### Computed ionisation energy, minimum direct gap and electron affinity across sheets that contain indium

For 8 sheets that contain indium, the ionisation energy, minimum direct gap and electron affinity were calculated with PBEsol+D3 using GPAW 26.7.0. The results are given below. Structural relaxation preceded these calculations and was carried out with PBE+D3(BJ).

```
crystal          form  ionisation energy (eV)  minimum direct gap (eV)  electron affinity (eV)
InBiSe3  single layer                     5.7                      0.6                     5.1
InTe         3 layers                     4.7                      0.8                     4.0
In2PBr   single layer                     5.3                      0.9                     5.1
GaInSe2      2 layers                     5.7                      1.0                     4.7
In2SeS       2 layers                     6.0                      1.2                     4.9
InSe         3 layers                     5.5                      1.4                     4.2
InBr3        2 layers                     7.2                      2.7                     4.6
InClO        2 layers                     7.7                      2.7                     5.2
```

The 4 crystals that contain selenium have a mean minimum direct gap of 1.1 eV, the others one of 1.8 eV. The minimum direct gap is mostly larger where the ionisation energy is higher, though not in every case. InBiSe3 and In2PBr run against this tendency: InBiSe3 has the higher ionisation energy (5.7 eV against 5.3 eV), yet its minimum direct gap is smaller (0.6 eV against 0.9 eV).